Computed formation energy, density of states near the Fermi level, density and volume per atom of crystals that contain molybdenum

The table below gives the formation energy, density of states near the Fermi level, density and volume per atom of 9 crystals that contain molybdenum, all calculated with r2SCAN+D3(BJ) in VASP 6.6.1.

| crystal | structure | formation energy (eV/atom) | DOS within 0.2 eV of the Fermi level (states/eV per atom) | density (g/cm³) | volume per atom (Å³) |
|---|---|---|---|---|---|
| ReMoSe2S2 | P3m1 | -0.5742 | 0.60 | 7.364 | 19.0 |
| ReMoS4 | R3m | -0.7172 | 0.59 | 6.311 | 18.0 |
| NbMoSe4 | Cm | -0.8599 | 0.54 | 6.657 | 21.0 |
| TaMoTe2S2 | P3m1 | -0.6969 | 0.53 | 7.447 | 22.2 |
| MoO2 | P-3m1 | -1.7098 | 0.53 | 6.147 | 11.5 |
| PtMoTe2Se2 | P3m1 | -0.2140 | 0.49 | 8.378 | 23.3 |
| ReWMoS6 | Cm | -0.8070 | 0.41 | 6.804 | 17.9 |
| TaMoS4 | P-6m2 | -1.1404 | 0.39 | 6.007 | 18.7 |
| MoO2 | I4_1/amd | -1.9232 | 0.31 | 5.500 | 12.9 |

Crystals with a higher density mostly have a higher formation energy as well, though not without exceptions. An exception is NbMoSe4: its density is higher than that of ReMoS4 (6.657 g/cm³ against 6.311 g/cm³), yet its formation energy is lower (-0.8599 eV/atom against -0.7172 eV/atom). For the 3 crystals that contain selenium, the density averages 7.466 g/cm³. The remaining crystals average 6.369 g/cm³. The density is highest for PtMoTe2Se2 (8.378 g/cm³) and lowest for MoO2 (I4_1/amd) (5.500 g/cm³).